The values in the table below are the mean nearest-neighbour distance and density of states near the Fermi level of 13 crystals that contain zirconium, calculated with vdW-DF-cx using VASP.

| crystal | structure | mean nearest-neighbour distance (Å) | DOS within 0.2 eV of the Fermi level (states/eV per atom) |
|---|---|---|---|
| ZrB2 | P6/mmm | 2.06 | 0.10 |
| Zr2Ti2CN3 | R-3m | 2.20 | 0.34 |
| Zr2Nb2CN3 | R-3m | 2.23 | 0.36 |
| Zr2Hf2CN3 | R-3m | 2.26 | 0.29 |
| ZrN | rock salt | 2.28 | 0.33 |
| Zr2AlC | P6_3/mmc | 2.47 | 0.33 |
| Zr2WSi2 | P4/mbm | 2.55 | 0.34 |
| Zr2TaSi2 | P4/mbm | 2.58 | 0.41 |
| ZrIr3 | Cu3Au type | 2.79 | 0.68 |
| ZrRu | CsCl type | 2.80 | 0.30 |
| ZrMo2 | cubic Laves | 2.82 | 0.55 |
| ZrAl3 | Cu3Au type | 2.89 | 0.45 |
| ZrHg3 | Cu3Au type | 3.10 | 0.86 |

No crystal in the table has a mean nearest-neighbour distance above that of ZrHg3, which is 3.10 Å, or below that of ZrB2, which is 2.06 Å. The density of states near the Fermi level follows the mean nearest-neighbour distance fairly well, in the sense that crystals whose mean nearest-neighbour distance is larger mostly have a higher density of states near the Fermi level too. ZrRu and Zr2Nb2CN3 go against the trend. With a mean nearest-neighbour distance of 2.80 Å, ZrRu lies above Zr2Nb2CN3 at 2.23 Å, while its density of states near the Fermi level is lower, at 0.30 states/eV per atom against 0.36 states/eV per atom. With a mean nearest-neighbour distance of 2.79 Å, ZrIr3 is almost level with ZrRu at 2.80 Å, but the density of states near the Fermi level is 0.68 states/eV per atom for ZrIr3 and 0.30 states/eV per atom for ZrRu.